In the following table you will find 10 point defects in crystals that contain oxygen together with their maximum atomic spin moment and density of states near the Fermi level. All of these numbers were calculated with r2SCAN in VASP 6.6.1. Before these calculations, I relaxed the crystal structures with PBE.

```
crystal    crystal structure                                           defect  max. spin moment of an atom (μB)  DOS within 0.4 eV of the Fermi level (states/eV per atom)
Cu4O3               I4_1/amd       Cu vacancy (2-fold site), cell of 27 atoms                              0.57                                                       0.32
NaTiO2                  R-3m              Na-on-Ti antisite, cell of 28 atoms                              0.60                                                       0.22
Sr2HfRuO6               I4/m                                         8.33% Cl                              1.39                                                       0.23
TiHClO                  Pmm2                                            25% S                              1.50                                                       0.24
HfV2MoO8                Cmmm                       Ti-doped, cell of 24 atoms                              1.53                                                       0.31
Co2SiO4               spinel                     Co vacancy, cell of 27 atoms                              2.90                                                       0.34
SrFeO3      cubic perovskite                                           25% La                              3.44                                                       0.20
NiO                   I4/mmm  25% Fe, +2.4% biaxial strain in the (001) plane                              3.80                                                       0.36
CdFeO2                  R-3m                                            25% N                              3.94                                                       0.47
MnZn5O6                 P3m1                                           20% Ga                              4.47                                                       0.08
```

Knowing the maximum atomic spin moment of a crystal in this table tells me little about its density of states near the Fermi level.